This table gives calculated values of the minimum direct gaps for 11 crystals that contain oxygen. The calculations used PBEsol as implemented in CP2K 2026.2. The calculations start from structures that had already been relaxed with r2SCAN. Unlike the other columns, the mean atomic mass is not calculated but taken from the formula of each crystal.

| crystal | structure | minimum direct gap (eV) | mean atomic mass (u) |
|---|---|---|---|
| TiSi3O8 | P2/m | 1.126 | 22 |
| Li2PdO2 | Immm | 1.696 | 30 |
| ZrHf2GeO8 | Cm | 3.923 | 54 |
| HfO2 | P4_2/mnm | 3.893 | 70 |
| Ba2HfTiO6 | P4mm | 2.503 | 60 |
| ZrTiPb2O6 | P4/mmm | 1.515 | 65 |
| ZrHfPb2O6 | P4/mmm | 2.341 | 78 |
| KHf2BiO6 | Fm-3m | 1.046 | 70 |
| CaLi2Ta2O7 | I4/mmm | 2.704 | 44 |
| Sr6SnO8 | Fm-3m | 2.447 | 51 |
| Ba2ZrTiO6 | P4mm | 2.421 | 51 |

The largest minimum direct gap in the table belongs to ZrHf2GeO8 (3.923 eV), the smallest to KHf2BiO6 (1.046 eV). In this table, the mean atomic mass and the minimum direct gap show no clear relation to each other.